Here are the calculated mean nearest-neighbour distance and density for 11 crystals of two elements, obtained with TPSS in VASP. The mean atomic mass is not an output of the calculations but is fixed by the formula.

```
crystal	structure	mean nearest-neighbour distance (Å)	mean atomic mass (u)	density (g/cm³)
AgPb3	Cu3Au type	3.3759	182.4	11.1
AgPb	P4/mmm	3.1298	157.5	11.2
AlIn	P4/mmm	3.0724	70.9	5.5
YbSe	rock salt	2.9453	126.0	8.2
Mg2Sn	antifluorite	2.9362	55.8	3.6
NbMo	CsCl type	2.7933	94.4	9.3
Al5Mo	P6_322	2.7450	38.5	4.2
PdTe2	CdI2 type	2.7206	120.5	8.0
GaSb	zinc blende	2.6728	95.7	5.4
ScP	rock salt	2.6564	38.0	3.4
GaP	NiAs type	2.5778	50.3	4.9
```

Of the crystals in the table, AgPb3 has the largest mean nearest-neighbour distance, 3.3759 Å, and GaP the smallest mean nearest-neighbour distance, 2.5778 Å. On the whole, the density is higher where the mean nearest-neighbour distance is larger. Not every pair follows the tendency. AlIn has a larger mean nearest-neighbour distance than NbMo (3.0724 Å against 2.7933 Å), yet its density of 5.5 g/cm³ is lower than the 9.3 g/cm³ of NbMo.